We calculated the density of states near the Fermi level and defect formation energy of 12 point defects in crystals that contain aluminium with PBEsol, using Quantum ESPRESSO. The results are shown in the table below.

```json
[
  {"crystal": "Al6CoRu3", "crystal structure": "P3m1", "defect": "Co interstitial, cell of 31 atoms", "DOS within 0.4 eV of the Fermi level (states/eV per atom)": 0.551, "defect formation energy (eV)": -1.7},
  {"crystal": "AlB2PN2", "crystal structure": "Imm2", "defect": "P vacancy, cell of 29 atoms", "DOS within 0.4 eV of the Fermi level (states/eV per atom)": 0.120, "defect formation energy (eV)": -0.9},
  {"crystal": "TaNbAl6", "crystal structure": "C2/m", "defect": "Ta-on-Al antisite (next to 8 Al, 2 Nb and 2 Ta), cell of 24 atoms", "DOS within 0.4 eV of the Fermi level (states/eV per atom)": 0.293, "defect formation energy (eV)": 1.3},
  {"crystal": "TiAl2CoNi2", "crystal structure": "Amm2", "defect": "Ni vacancy (next to 6 Al, 2 Co, 4 Ni and 2 Ti), cell of 23 atoms", "DOS within 0.4 eV of the Fermi level (states/eV per atom)": 0.638, "defect formation energy (eV)": 1.2},
  {"crystal": "Al2Co", "crystal structure": "CdI2 type", "defect": "Al-on-Co antisite, cell of 27 atoms", "DOS within 0.4 eV of the Fermi level (states/eV per atom)": 0.629, "defect formation energy (eV)": -0.2},
  {"crystal": "Ti2AlCu", "crystal structure": "P4/mmm", "defect": "Ti-on-Cu antisite, cell of 32 atoms", "DOS within 0.4 eV of the Fermi level (states/eV per atom)": 0.994, "defect formation energy (eV)": 0.9},
  {"crystal": "AlPt", "crystal structure": "CsCl type", "defect": "Al-on-Pt antisite, cell of 32 atoms", "DOS within 0.4 eV of the Fermi level (states/eV per atom)": 0.312, "defect formation energy (eV)": 3.5},
  {"crystal": "Al3Pt2", "crystal structure": "P-3m1", "defect": "O interstitial, cell of 31 atoms", "DOS within 0.4 eV of the Fermi level (states/eV per atom)": 0.208, "defect formation energy (eV)": -1.2},
  {"crystal": "TaAl", "crystal structure": "P4/mmm", "defect": "Al-on-Ta antisite, cell of 32 atoms", "DOS within 0.4 eV of the Fermi level (states/eV per atom)": 0.451, "defect formation energy (eV)": 0.6},
  {"crystal": "TiAlRu2", "crystal structure": "P4/mmm", "defect": "Al-on-Ti antisite, cell of 32 atoms", "DOS within 0.4 eV of the Fermi level (states/eV per atom)": 0.653, "defect formation energy (eV)": 0.2},
  {"crystal": "AlAuO2", "crystal structure": "R-3m", "defect": "Al vacancy, cell of 27 atoms", "DOS within 0.4 eV of the Fermi level (states/eV per atom)": 0.263, "defect formation energy (eV)": 7.7},
  {"crystal": "ZnAl4Pd", "crystal structure": "R-3m", "defect": "Zn-on-Pd antisite, cell of 24 atoms", "DOS within 0.4 eV of the Fermi level (states/eV per atom)": 0.306, "defect formation energy (eV)": 2.1}
]
```

The density of states near the Fermi level spans a range from 0.120 states/eV per atom for the P vacancy in AlB2PN2 up to 0.994 states/eV per atom for the Ti-on-Cu antisite in Ti2AlCu. These are the lowest and highest values in the table. If we compare the defect formation energy with the density of states near the Fermi level, no clear pattern appears. Knowing one of them here does not tell us much about the other. It helps to compare groups. Among the 3 crystals that contain titanium, the density of states near the Fermi level averages 0.762 states/eV per atom, whereas the remaining crystals average 0.348 states/eV per atom.